# Data set of crystals that contain iodine with volume per atom, Young's modulus and elastic constant C13

With PET-MAD-S 1.6 in UPET 0.3.1, the volume per atom, Young's modulus and elastic constant C13 were calculated for 9 crystals that contain iodine. The table collects the results.

| crystal | volume per atom (Å³) | Young's modulus (GPa) | C13 (GPa) |
|---|---|---|---|
| CsSnICl2 (P4/mmm) | 38.9 | 25 | 4.70 |
| NaSnIBr2 (P4/mmm) | 41.0 | 18 | 5.42 |
| Rb2AgSbI6 (P4/mmm) | 43.5 | 19 | 9.18 |
| CsTlI2 (P-3m1) | 50.3 | 13 | 10.14 |
| Na3LiI4 (R-3m) | 31.5 | 28 | 12.39 |
| RbSr2AsI2 (P-6m2) | 39.4 | 26 | 13.87 |
| LiCuIBr (P3m1) | 26.6 | 20 | 19.75 |
| ScV2IN2 (P-6m2) | 14.1 | 181 | 66.45 |
| Pd8PI (P-4) | 16.4 | 89 | 100.53 |

Of all entries, CsTlI2 has the largest volume per atom (50.3 Å³) and ScV2IN2 the smallest (14.1 Å³). A larger volume per atom usually comes with a lower Young's modulus in this table, with some exceptions. Against this tendency, RbSr2AsI2 has a larger volume per atom than LiCuIBr (39.4 Å³ against 26.6 Å³) but a higher Young's modulus (26 GPa against 20 GPa).